### Calculated values for crystals that contain boron: Young's modulus and bulk modulus

The table that follows gives calculated values of Young's modulus and bulk modulus for 11 crystals that contain boron. All calculations were run in Quantum ESPRESSO with PBEsol.

```json
[
  {"crystal": "ScZr2B6", "structure": "R-3m", "Young's modulus (GPa)": 526.36, "bulk modulus (GPa)": 234},
  {"crystal": "Sc2ZrB6", "structure": "R-3m", "Young's modulus (GPa)": 495.14, "bulk modulus (GPa)": 217},
  {"crystal": "B2AsP", "structure": "P-4m2", "Young's modulus (GPa)": 329.85, "bulk modulus (GPa)": 155},
  {"crystal": "B6SbAsP4", "structure": "C222", "Young's modulus (GPa)": 315.36, "bulk modulus (GPa)": 150},
  {"crystal": "B2SbP", "structure": "P-4m2", "Young's modulus (GPa)": 263.11, "bulk modulus (GPa)": 132},
  {"crystal": "GaB2P3", "structure": "P3m1", "Young's modulus (GPa)": 205.41, "bulk modulus (GPa)": 123},
  {"crystal": "GaBP2", "structure": "Pmc2_1", "Young's modulus (GPa)": 206.17, "bulk modulus (GPa)": 117},
  {"crystal": "InB2AsP2", "structure": "P3m1", "Young's modulus (GPa)": 111.27, "bulk modulus (GPa)": 95},
  {"crystal": "InBP2", "structure": "P3m1", "Young's modulus (GPa)": 111.64, "bulk modulus (GPa)": 88},
  {"crystal": "Sc3InB", "structure": "Pm-3m", "Young's modulus (GPa)": 139.71, "bulk modulus (GPa)": 82},
  {"crystal": "KZn2BO3F2", "structure": "R32", "Young's modulus (GPa)": 33.37, "bulk modulus (GPa)": 23}
]
```

No crystal in the table exceeds ScZr2B6 in Young's modulus (526.36 GPa), and none falls below KZn2BO3F2 (33.37 GPa). A higher bulk modulus generally goes along with a higher Young's modulus in this table. A comparison of InB2AsP2 with Sc3InB runs the other way. With 95 GPa against 82 GPa, the bulk modulus of InB2AsP2 is higher, while its Young's modulus, 111.27 GPa against 139.71 GPa, is lower. A mean Young's modulus of 387.07 GPa holds for the 3 crystals that contain scandium, and one of 197.02 GPa for all other entries.